**Computed density, density of states near the Fermi level and lattice parameter a of crystals of space group P4/nmm that contain antimony**

We calculated the density, density of states near the Fermi level and lattice parameter a of 11 crystals of space group P4/nmm that contain antimony with r2SCAN, using the unnamed code, and the results are collected in the table.

<table>
<tr><th>crystal</th><th>density (g/cm³)</th><th>DOS within 0.2 eV of the Fermi level (states/eV per atom)</th><th>a (Å)</th></tr>
<tr><td>TaSiSb</td><td>10.064</td><td>0.20</td><td>3.6584</td></tr>
<tr><td>TiGeSb</td><td>7.129</td><td>0.41</td><td>3.7012</td></tr>
<tr><td>Cu2Sb</td><td>8.530</td><td>0.28</td><td>4.0029</td></tr>
<tr><td>ScHfSb</td><td>8.368</td><td>0.77</td><td>4.1998</td></tr>
<tr><td>Sc2Sb</td><td>5.058</td><td>0.85</td><td>4.2186</td></tr>
<tr><td>PaSb2</td><td>9.586</td><td>0.98</td><td>4.3309</td></tr>
<tr><td>YScSb</td><td>5.520</td><td>0.81</td><td>4.3420</td></tr>
<tr><td>SrCu2Sb2</td><td>6.788</td><td>0.31</td><td>4.5656</td></tr>
<tr><td>LaZnSbS</td><td>5.804</td><td>0.10</td><td>4.6301</td></tr>
<tr><td>LaPd2Sb2</td><td>8.602</td><td>0.35</td><td>4.6978</td></tr>
<tr><td>YInPt2Sb</td><td>10.617</td><td>0.51</td><td>4.8090</td></tr>
</table>

The largest lattice parameter a in the table belongs to YInPt2Sb, at 4.8090 Å, and the smallest to TaSiSb, at 3.6584 Å. If we set the density of states near the Fermi level against the lattice parameter a, no clear pattern emerges for these crystals.